Crystals of three elements, calculated elastic constant C33, longitudinal speed of sound and elastic constant C12

For 17 crystals of three elements, elastic constant C33, longitudinal speed of sound and elastic constant C12 were calculated with GFN1-xTB using tblite 0.8.0. The results are listed below.

```
crystal,structure,C33 (GPa),longitudinal speed of sound (km/s),C12 (GPa)
B4P3N,P6_3mc,516.74,11.73,97.01
B6As5N,P31m,461.40,8.43,85.97
Si4PbC5,R3m,398.55,8.05,112.00
TaSi5C6,P3m1,389.93,8.34,122.63
V5CN4,I4/m,303.80,6.66,130.43
Si5PbN8,I-4,260.91,7.75,145.17
Mo6SbSe8,R-3,166.91,3.75,36.50
ScIn5N6,P31m,125.29,4.18,69.55
Al7As5P2,R3m,124.76,5.62,47.67
AlIn4P5,R3m,117.31,4.96,50.81
Cu3AuCl4,I4/mmm,113.83,4.05,73.67
Al4Ga3As7,R3m,112.09,4.78,43.70
In5P4N,R3m,110.12,4.53,49.60
Al5SbP4,I-4,98.45,6.27,45.57
Al4GaP5,I-4,97.23,6.63,39.91
In7As5P2,R3m,88.14,3.83,45.63
In4AsP3,I-42m,83.74,4.40,53.27
```

Elastic constant C33 generally follows elastic constant C12: crystals whose elastic constant C12 is higher mostly have a higher elastic constant C33. The tendency does not hold for In4AsP3 and Mo6SbSe8. With elastic constant C12 values of 53.27 GPa and 36.50 GPa, the elastic constant C33 of In4AsP3 is lower: 83.74 GPa against 166.91 GPa.